For 13 films that contain aluminium, the net spin moment per atom and work function given here were calculated with PBEsol, using VASP.

| crystal | crystal structure | film | net moment per atom (μB) | work function (eV) |
|---|---|---|---|---|
| AlFe2Co(110) | – | 8 Å, Co at the surface | 1.313 | 4.99 |
| Al5Fe2Ni7(110) | – | 14 Å, Fe at the surface | 0.510 | 4.81 |
| MnAlCo2(110) | – | 10 Å, Al at the surface | 1.054 | 4.80 |
| AlFeNi2(110) | – | 8 Å, Fe at the surface | 0.896 | 4.78 |
| MnAl2Co(110) | P4/mmm | 5.9 Å | 0.798 | 4.77 |
| Ti2ZnAl(110) | – | 9 Å, Al at the surface | 0.124 | 4.67 |
| Al3Co3Cu3Ir(11-20) | – | 8 Å, Co at the surface | 0.424 | 4.64 |
| AlFeCo(010) | – | 8 Å, Al at the surface | 1.163 | 4.60 |
| MnAl(110) | P4/mmm | 3.9 Å | 1.273 | 4.58 |
| Al2Co3Cu3(10-10) | R-3m | 5.8 Å | 0.418 | 4.52 |
| AlCo2Ru2(001) | – | 7 Å, Co at the surface | 1.074 | 4.50 |
| AlCoNi(11-20) | P3m1 | 6.5 Å | 0.459 | 4.41 |
| Ti2Al3Co3(11-20) | R3m | 5.5 Å | 0.561 | 3.95 |

Within this table, the work function and the net spin moment per atom show no clear relation to each other. With almost equal work function, namely 4.52 eV for Al2Co3Cu3(10-10) and 4.50 eV for AlCo2Ru2(001), the two crystals nevertheless show a clear difference in net spin moment per atom: 0.418 μB and 1.074 μB.